# Calculated volume per atom, band gap and density of crystals with the rock-salt structure

The following data cover 12 crystals with the rock-salt structure. Their volume per atom, band gap and density were calculated with PBE+D4, using CP2K 2026.2. The mean atomic mass requires no calculation, being determined by the formula.

```
crystal  volume per atom (Å³)  band gap (eV)  density (g/cm³)  mean atomic mass (u)
KF                      19.63          6.109            2.457                 29.05
LiF                      8.32          8.890            2.587                 12.97
RbF                     23.44          5.499            3.701                 52.23
BaS                     32.53          2.128            4.323                 84.70
CdSe                    23.00          0.000            6.909                 95.69
LaP                     27.12          0.000            5.200                 84.94
BaSe                    36.03          1.902            4.985                108.15
KBr                     36.12          4.374            2.736                 59.50
SiC                      8.07          0.000            4.124                 20.05
MgSe                    20.64          1.683            4.154                 51.64
NaF                     12.96          6.082            2.689                 20.99
RbH                     26.35          2.914            2.725                 43.24
```

There is a general tendency for a higher mean atomic mass to be accompanied by a larger volume per atom. Compare CdSe with KBr: the mean atomic mass is 95.69 u for CdSe and 59.50 u for KBr, so higher for CdSe, whereas the volume per atom of CdSe, 23.00 Å³, is smaller than that of KBr, 36.12 Å³. For the 4 crystals that contain fluorine, the volume per atom averages 16.09 Å³. The remaining entries average 26.23 Å³. The values of volume per atom span the interval between SiC, with 8.07 Å³, and KBr, with 36.12 Å³. Replacing one element by the next in its group raises the volume per atom each time: LiF 8.32 Å³, NaF 12.96 Å³, KF 19.63 Å³, RbF 23.44 Å³.